**Boron-doped crystals: distance to the site's neighbours, substitution energy and change in volume per atom**

In this experiment the distance to the site's neighbours, substitution energy and change in volume per atom of 16 boron-doped crystals were computed with MACE-MPA-0, and MACE was used for all runs. The table collects the results.

| crystal | crystal structure | defect | mean distance to neighbours (Å) | substitution energy (eV) | change in volume (%) |
|---|---|---|---|---|---|
| Zr2HfTiN2 | Amm2 | B-doped, cell of 24 atoms | 2.310 | 2.59 | 1.64 |
| Y4HfN5 | I4/m | B-doped, cell of 30 atoms | 2.449 | 4.02 | 1.64 |
| ZrHfTiN3 | P3m1 | B-doped, cell of 24 atoms | 2.299 | 1.98 | 1.35 |
| Zr2NbN3 | P-3m1 | B-doped, cell of 24 atoms | 2.325 | 1.69 | 1.00 |
| SiC | wurtzite | B-doped, cell of 36 atoms | 1.933 | 1.66 | 0.90 |
| TaN | P-62m | B-doped, cell of 36 atoms | 2.173 | 2.20 | 0.48 |
| BeTeO4 | I-4 | B-doped, cell of 30 atoms | 1.480 | -0.07 | 0.10 |
| TaCr3CN3 | P3m1 | B-doped, cell of 32 atoms | 2.204 | 0.27 | -0.02 |
| Si4SnC5 | P3m1 | B-doped, cell of 40 atoms | 1.824 | 1.95 | -1.52 |
| MgHfSi2O7 | C2 | B-doped, cell of 33 atoms | 1.494 | 2.80 | -1.99 |
| LiNbO3 | R3c | B-doped, cell of 40 atoms | 2.180 | 0.48 | -2.26 |
| Mg2SiGeN4 | P2_1 | B-doped, cell of 32 atoms | 1.636 | 2.87 | -2.30 |
| GaAs | zinc blende | B-doped, cell of 32 atoms | 2.202 | 1.69 | -2.66 |
| TiSiO4 | P321 | B-doped, cell of 36 atoms | 1.467 | 3.66 | -3.40 |
| SiGe6C | P3m1 | B-doped, cell of 32 atoms | 2.088 | 0.37 | -4.10 |
| SiCO4 | C222_1 | B-doped, cell of 24 atoms | 1.480 | 2.64 | -7.96 |

- Of all crystals in the table, B-doped Y4HfN5 has the largest distance to the site's neighbours, at 2.449 Å, and B-doped TiSiO4 the smallest, at 1.467 Å.
- Crystals with a larger change in volume per atom tend to have a larger distance to the site's neighbours as well.
- The tendency does not hold for B-doped BeTeO4 compared with B-doped GaAs. With 0.10 % its change in volume per atom is larger than the -2.66 % of B-doped GaAs, while its distance to the site's neighbours of 1.480 Å is smaller than 2.202 Å.
- A further exception is B-doped MgHfSi2O7: its change in volume per atom of -1.99 % is larger than that of B-doped SiGe6C (-4.10 %), yet its distance to the site's neighbours of 1.494 Å is smaller than that of B-doped SiGe6C, which is 2.088 Å.
- Splitting the table into the 5 crystals that contain oxygen and the rest gives mean distance to the site's neighbours values of 1.620 Å and 2.131 Å.